Magnesium vacancies: maximum shift of a host atom, outward shift of the neighbours and maximum gap near the Fermi level

We calculate the maximum shift of a host atom, outward shift of the neighbours and maximum gap near the Fermi level of 6 magnesium vacancies with r2SCAN+D3(BJ), using the unnamed code, and collect the results in the table below.

| crystal | crystal structure | defect | max. shift of a host atom (Å) | mean outward shift of neighbours (Å) | max. gap near the Fermi level (eV) |
|---|---|---|---|---|---|
| Mg3Sb2 | P-3m1 | Mg vacancy (6-fold site), cell of 44 atoms | 0.1 | 0.06 | 0.561 |
| MgSnO2 | Pm | Mg vacancy (site 1 of 3), cell of 23 atoms | 1.1 | 0.33 | 1.245 |
| KMgScN2 | P-4m2 | Mg vacancy, cell of 39 atoms | 0.3 | 0.16 | 1.588 |
| MgZnO2 | P3m1 | Mg vacancy, +2% biaxial strain in the (0001) plane, cell of 35 atoms | 0.5 | 0.27 | 2.361 |
| Mg2SiO4 | spinel | Mg vacancy, cell of 55 atoms | 0.1 | 0.08 | 5.643 |
| MgCl2 | CdI2 type | Mg vacancy, +1% biaxial strain in the (0001) plane, cell of 26 atoms | 0.1 | 0.01 | 6.015 |

In most cases, a larger outward shift of the neighbours goes together with a larger maximum shift of a host atom. On average, the maximum shift of a host atom comes to 0.6 Å for the 3 crystals that contain oxygen and to 0.2 Å for the rest.